Progress table: maximum atomic spin moment and maximum gap near the Fermi level of point defects in crystals that contain oxygen

I have now computed maximum atomic spin moment and maximum gap near the Fermi level for 10 point defects in crystals that contain oxygen with PBE, running GPAW 26.7.0, and the results are collected in the following table.

\begin{tabular}{lrrrr}
\hline
crystal & crystal structure & defect & max. spin moment of an atom (μB) & max. gap near the Fermi level (eV) \\
\hline
Cr2SiO4 & Fddd & B-doped, cell of 28 atoms & 3.3 & 0.611 \\
AlNi2SbO6 & R3 & Ni vacancy (site 1 of 2), cell of 39 atoms & 1.5 & 0.715 \\
HfO2 & P2\_1/c & 12.5\% Nb & 0.7 & 3.005 \\
Hf2VAlO8 & I-4 & Hf vacancy (site 1 of 2), cell of 23 atoms & 0.4 & 1.458 \\
AlInO3 & R32 & In vacancy, cell of 39 atoms & 0.3 & 2.114 \\
In2O3 & Ia-3 & In vacancy (site 1 of 2), cell of 39 atoms & 0.3 & 0.923 \\
Al3BiO6 & R3 & Ge-doped, cell of 40 atoms & 0.2 & 1.585 \\
AlIn3O6 & R3 & Al vacancy, cell of 39 atoms & 0.2 & 1.569 \\
CaWO4 & I4\_1/a & Ca vacancy, cell of 23 atoms & 0.1 & 4.099 \\
TiSiO4 & F-43m & 25\% Al & 0.1 & 4.069 \\
\hline
\end{tabular}

Broadly, a crystal with a larger maximum atomic spin moment has a smaller maximum gap near the Fermi level in these results. The trend fails for HfO2 with 12.5% Nb and the Al vacancy in AlIn3O6. HfO2 with 12.5% Nb leads in maximum atomic spin moment, 0.7 μB to 0.2 μB, and yet its maximum gap near the Fermi level of 3.005 eV is larger than the 1.569 eV of the Al vacancy in AlIn3O6.